The isotopically pure lattice thermal conductivity at 300 K and mean nearest-neighbour distance of 6 crystals with the zinc-blende structure were calculated with the unnamed code at the PBEsol level and are collected in the table.

| crystal | lattice thermal conductivity at 300 K, single isotopes (W/(m K)) | mean nearest-neighbour distance (Å) |
|---|---|---|
| InSb | 14.8 | 2.82 |
| HgTe | 2.3 | 2.82 |
| CdTe | 6.8 | 2.81 |
| GaSb | 32.5 | 2.65 |
| InAs | 24.7 | 2.64 |
| InP | 67.4 | 2.55 |

In InP 2.55 Å, InAs 2.64 Å, InSb 2.82 Å, where one element moves down its group, the mean nearest-neighbour distance goes up at every step. On the whole, the isotopically pure lattice thermal conductivity at 300 K is lower where the mean nearest-neighbour distance is larger. Not every pair fits. InSb has a mean nearest-neighbour distance of 2.82 Å and CdTe one of 2.81 Å, yet the isotopically pure lattice thermal conductivity at 300 K of InSb (14.8 W/(m K)) is higher than that of CdTe (6.8 W/(m K)).